**Table of formation energy and effective hole mass for crystals that contain phosphorus**

Values of formation energy and effective hole mass for 11 crystals that contain phosphorus. They were calculated in VASP 6.6.1 with SCAN. The mean atomic mass is not a calculated result. It follows from the formula. The calculations say nothing about whether all these crystals can be made. Several are hypothetical.

\begin{tabular}{lrrrr}
\hline
crystal & structure & formation energy (eV/atom) & hole mass (mₑ) & mean atomic mass (u) \\
\hline
Al2AsP & Pmn2\_1 & -0.6634 & 0.4 & 40.0 \\
YAlAsP & R3m & -0.8504 & 0.4 & 55.4 \\
Al6Sb3As2P & Cm & -0.3683 & 0.2 & 59.0 \\
Mg2PI & P3m1 & -0.9651 & 0.5 & 51.6 \\
Al2GaAsP2 & I-4m2 & -0.5938 & 0.3 & 43.4 \\
Al2InAsP2 & I-4m2 & -0.5512 & 0.3 & 50.9 \\
AlIn5P6 & P-4m2 & -0.3906 & 0.2 & 65.6 \\
InBAsP & Pmn2\_1 & -0.0675 & 0.2 & 57.9 \\
Si3P4 & P-43m & -0.1399 & 0.3 & 29.7 \\
AlGa2In2P5 & R3m & -0.4312 & 0.2 & 55.1 \\
B5SbAs2P2 & Imm2 & -0.0848 & 0.3 & 38.8 \\
\hline
\end{tabular}

Formation energy and effective hole mass tend to move in opposite directions. Where the formation energy is higher, the effective hole mass is mostly smaller. B5SbAs2P2 goes against this: its formation energy is higher than that of AlGa2In2P5 (−0.0848 eV/atom against −0.4312 eV/atom), yet its effective hole mass is larger (0.3 mₑ against 0.2 mₑ). InBAsP has the highest formation energy in the table, −0.0675 eV/atom. Mg2PI has the lowest formation energy, −0.9651 eV/atom.